# Density, mean nearest-neighbour distance and band gap across crystals of space group I4/m

The table lists density, mean nearest-neighbour distance and band gap for 10 crystals of space group I4/m. All values were calculated with PBEsol in VASP 6.6.1.

```
crystal    density (g/cm³)  mean nearest-neighbour distance (Å)  band gap (eV)
CoNi2Pt12             19.6                               2.6866            0.0
Ca2TiTaO6              5.7                               2.0683            0.0
Nb4CN4                 7.2                               2.1004            0.0
Hf4CrN5               12.8                               2.1762            0.0
ThIn4C4                8.5                               2.2709            0.2
ZnGa2GeO6              5.7                               1.8798            0.4
Sr2SnPbO6              7.1                               2.1752            0.9
TiO2                   3.7                               1.8458            1.6
ZrO2                   4.8                               1.9915            3.9
HfO2                   8.4                               1.9726            3.9
```

CoNi2Pt12 has the highest density in the table, 19.6 g/cm³. TiO2 has the lowest density, 3.7 g/cm³. Sort the rows by mean nearest-neighbour distance, and the density mostly rises along with it. Compare Ca2TiTaO6 with HfO2. The mean nearest-neighbour distance is 2.0683 Å for Ca2TiTaO6 and 1.9726 Å for HfO2. The density is 5.7 g/cm³ and 8.4 g/cm³. So Ca2TiTaO6 has the larger mean nearest-neighbour distance and yet the lower density. Split the table. The 6 crystals that contain oxygen average 5.9 g/cm³ in density, the remaining ones 12.0 g/cm³. Replacing one element by the next in its group gives TiO2 3.7 g/cm³, ZrO2 4.8 g/cm³, HfO2 8.4 g/cm³. The density increases each time.